**Table of point defects in crystals that contain silicon with computed change in volume per atom and distance to the site's neighbours**

The table below lists change in volume per atom and distance to the site's neighbours for 10 point defects in crystals that contain silicon, all calculated with PBE in CP2K.

```
crystal,crystal structure,defect,change in volume (%),mean distance to neighbours (Å)
Si3Ge3Sn4,Imm2,25% Al,-4.0,2.634
Ni3PtSi4,P4mm,8.33% Co,-0.4,2.517
SiGe15,Pm,6.67% P,-0.4,2.458
SiGe6Sn5,P31m,"P-doped, cell of 36 atoms",-0.2,2.636
HfSiS,P4/nmm,"Zr-doped, −1% biaxial strain in the (001) plane, cell of 24 atoms",0.3,2.725
Si3Ge2,R-3m,"In-doped, cell of 30 atoms",1.5,2.579
SiGeO4,C2,"F-doped, cell of 36 atoms",3.2,1.806
SnSiO4,Cmmm,"F-doped, cell of 24 atoms",3.5,1.767
NiPtSi2,Pmn2_1,12.5% In,4.2,2.719
TiTaSi4,P2_1/m,12.5% Bi,11.8,2.922
```

The distance to the site's neighbours and the change in volume per atom appear to vary independently across this table. At one end of the change in volume per atom range we find TiTaSi4 with 12.5% Bi with 11.8 %, and at the other end Si3Ge3Sn4 with 25% Al with -4.0 %. The 5 crystals that contain germanium have a mean change in volume per atom of 0.0 %, and the others one of 3.9 %.